### Calculated mean nearest-neighbour distance, density and formation energy for crystals of three elements

This table covers 13 crystals of three elements. Its columns give the mean nearest-neighbour distance, density and formation energy. The numbers come from LDA calculations run in SIESTA. The mean atomic mass was not computed by the program. It is simply worked out from the formula.

```
crystal    structure  mean nearest-neighbour distance (Å)  mean atomic mass (u)  density (g/cm³)  formation energy (eV/atom)
SrWO4         I4_1/a                                1.912                    56             6.68                     −3.0458
Sc4AlN5         C2/m                                2.155                    28             4.42                     −2.3746
TaMoS4          Pmmn                                2.406                    68             6.42                     −1.2573
WSeO6          Fm-3m                                1.808                    45             6.00                     −1.1928
MgZnSe2          R3m                                2.452                    62             4.36                     −0.9036
Cu2PdO4       I4_1/a                                1.869                    43             7.19                     −0.7906
CuRh2S4       spinel                                2.272                    57             5.79                     −0.6600
ZrIrSi2       Pmc2_1                                2.509                    85             9.04                     −0.6255
LiSbS2          Pmmm                                2.427                    48             3.68                     −0.6079
Pd4SiGe3          Pm                                2.466                    84             9.09                     −0.5148
GaAlAs2        P-4m2                                2.446                    62             4.54                     −0.4135
In4As3P   I2_12_12_1                                2.584                    89             5.47                     −0.2242
TaSn2Te6       P-3m1                                2.897                   132             7.75                     −0.1154
```

Let us start with the mean nearest-neighbour distance. TaSn2Te6 has the largest mean nearest-neighbour distance in the table, at 2.897 Å. WSeO6 has the smallest, at 1.808 Å. The mean atomic mass and the mean nearest-neighbour distance tend to move together. Where the mean atomic mass is higher, the mean nearest-neighbour distance is usually larger too. A few crystals may not follow this.

Be careful with this trend. For WSeO6, the mean atomic mass is 45 u and the mean nearest-neighbour distance is 1.808 Å. For Sc4AlN5, the mean atomic mass is 28 u and the mean nearest-neighbour distance is 2.155 Å. Here the higher mean atomic mass comes with a mean nearest-neighbour distance that is smaller. CuRh2S4 and LiSbS2 give a further exception. Look first at the mean atomic mass. CuRh2S4 has 57 u, and LiSbS2 has 48 u. Now look at the mean nearest-neighbour distance. CuRh2S4 has 2.272 Å, and LiSbS2 has 2.427 Å. So the mean nearest-neighbour distance of CuRh2S4 is smaller, even though its mean atomic mass is higher.